### Calculated density, elastic constant C33 and volume per atom for crystals that contain titanium

Below are calculated values of the density, elastic constant C33 and volume per atom for 8 crystals that contain titanium, obtained with r2SCAN in the unnamed code.

\begin{tabular}{lrrr}
\hline
crystal & density (g/cm³) & C33 (GPa) & volume per atom (Å³) \\
\hline
TiAl (NiAs type) & 3.745 & 236.92 & 16.6 \\
Ti4CN3 (P4/mmm) & 5.291 & 601.11 & 9.6 \\
TiNbC2 (I4\_1/amd) & 6.386 & 610.37 & 10.7 \\
TiAlCo2 (P4/mmm) & 6.516 & 283.73 & 12.3 \\
TiNbN2 (P-3m1) & 6.946 & 660.73 & 10.1 \\
TiNb3 (P4/mmm) & 7.632 & 196.95 & 17.8 \\
Ti3Co4Ag (R-3m) & 7.883 & 285.18 & 12.8 \\
TiAl2W3C2 (P3m1) & 10.630 & 345.13 & 13.2 \\
\hline
\end{tabular}

The volume per atom tends to run against the elastic constant C33, being smaller for most crystals whose elastic constant C33 is higher. TiAl2W3C2 and TiAlCo2 run against this tendency. Although the elastic constant C33 of TiAl2W3C2 is higher, 345.13 GPa as against 283.73 GPa, its volume per atom (13.2 Å³) is larger than that of TiAlCo2 (12.3 Å³). The mean elastic constant C33 is 518.87 GPa among the 3 crystals that contain carbon and 332.70 GPa among those that do not.